## Survey of longitudinal speed of sound and mean nearest-neighbour distance in crystals that contain gallium

For 12 crystals that contain gallium, the longitudinal speed of sound and mean nearest-neighbour distance were calculated with PET-MAD-S 1.6 in UPET. The results follow.

```json
[
  {"crystal": "Al2GaIn2N5", "structure": "Cm", "longitudinal speed of sound (km/s)": 7.3, "mean nearest-neighbour distance (Å)": 1.954},
  {"crystal": "Ga2InAsN2", "structure": "P3m1", "longitudinal speed of sound (km/s)": 5.4, "mean nearest-neighbour distance (Å)": 2.098},
  {"crystal": "Al2Ga2SbAsP2", "structure": "Pm", "longitudinal speed of sound (km/s)": 5.4, "mean nearest-neighbour distance (Å)": 2.418},
  {"crystal": "Ga4In2As5P", "structure": "Pm", "longitudinal speed of sound (km/s)": 4.6, "mean nearest-neighbour distance (Å)": 2.450},
  {"crystal": "GaIn5P6", "structure": "P3m1", "longitudinal speed of sound (km/s)": 4.9, "mean nearest-neighbour distance (Å)": 2.504},
  {"crystal": "AlGaIn2Sb2As2", "structure": "Pmm2", "longitudinal speed of sound (km/s)": 4.1, "mean nearest-neighbour distance (Å)": 2.583},
  {"crystal": "AlGa2Sb3", "structure": "I-4m2", "longitudinal speed of sound (km/s)": 4.1, "mean nearest-neighbour distance (Å)": 2.663},
  {"crystal": "Ga2InBi2As", "structure": "I-4m2", "longitudinal speed of sound (km/s)": 3.3, "mean nearest-neighbour distance (Å)": 2.669},
  {"crystal": "AlGa3In2Sb6", "structure": "P3m1", "longitudinal speed of sound (km/s)": 3.8, "mean nearest-neighbour distance (Å)": 2.688},
  {"crystal": "Al2GaIn2Sb5", "structure": "R3m", "longitudinal speed of sound (km/s)": 3.9, "mean nearest-neighbour distance (Å)": 2.707},
  {"crystal": "GaIn4Sb5", "structure": "Cm", "longitudinal speed of sound (km/s)": 3.6, "mean nearest-neighbour distance (Å)": 2.762},
  {"crystal": "Zr2GaSb3", "structure": "P-4m2", "longitudinal speed of sound (km/s)": 4.5, "mean nearest-neighbour distance (Å)": 2.924}
]
```

At the two ends of the range in mean nearest-neighbour distance stand Zr2GaSb3, with 2.924 Å, and Al2GaIn2N5, with 1.954 Å. A higher longitudinal speed of sound generally goes with a smaller mean nearest-neighbour distance. Compare Zr2GaSb3 and Ga2InBi2As. The longitudinal speed of sound is higher for Zr2GaSb3 (4.5 km/s) than for Ga2InBi2As (3.3 km/s), while the mean nearest-neighbour distance is larger for Zr2GaSb3 (2.924 Å) than for Ga2InBi2As (2.669 Å).